Calculated shear modulus, formation energy and maximum zone-centre phonon frequency without LO shift for crystals of three elements

We calculated the shear modulus, formation energy and maximum zone-centre phonon frequency without LO shift of 15 crystals of three elements with PET-OMat-S, using UPET. The results are listed below.

| crystal | structure | shear modulus (GPa) | formation energy (eV/atom) | max. phonon at Γ, no LO shift (cm⁻¹) |
|---|---|---|---|---|
| ZrNb7N8 | P2/m | 97.36 | -1.043 | 571 |
| Zn8TeSe7 | R3m | 26.63 | -0.671 | 227 |
| Al3NiRu | I4mm | 89.82 | -0.622 | 418 |
| Al7As3P4 | R3m | 43.27 | -0.556 | 452 |
| Pb7Se3S4 | R-3m | 24.72 | -0.555 | 215 |
| NbNiGe | P6_3mc | 77.82 | -0.406 | 261 |
| Ni2SiGe | P2_1 | 32.86 | -0.262 | 356 |
| In5As3P2 | Cm | 27.81 | -0.229 | 301 |
| Ti3NbC4 | P-43m | 51.55 | -0.169 | 713 |
| Al5BiSb4 | R3m | 27.00 | -0.094 | 315 |
| TiCo8Mo3 | P3m1 | 98.65 | -0.055 | 385 |
| Ag3SiP7 | P2_1/m | 33.66 | -0.040 | 459 |
| GaFe6Sn | P-6m2 | 56.40 | -0.021 | 283 |
| Fe6CuPt | P4/mmm | 43.82 | 0.022 | 277 |
| GaInN2 | R-3m | 65.81 | 0.159 | 530 |

The formation energy is highest for GaInN2, at 0.159 eV/atom, and lowest for ZrNb7N8, at -1.043 eV/atom. In this table the formation energy and the shear modulus show no clear relation. The mean formation energy is -0.539 eV/atom among the 3 crystals that contain niobium and -0.244 eV/atom among the rest.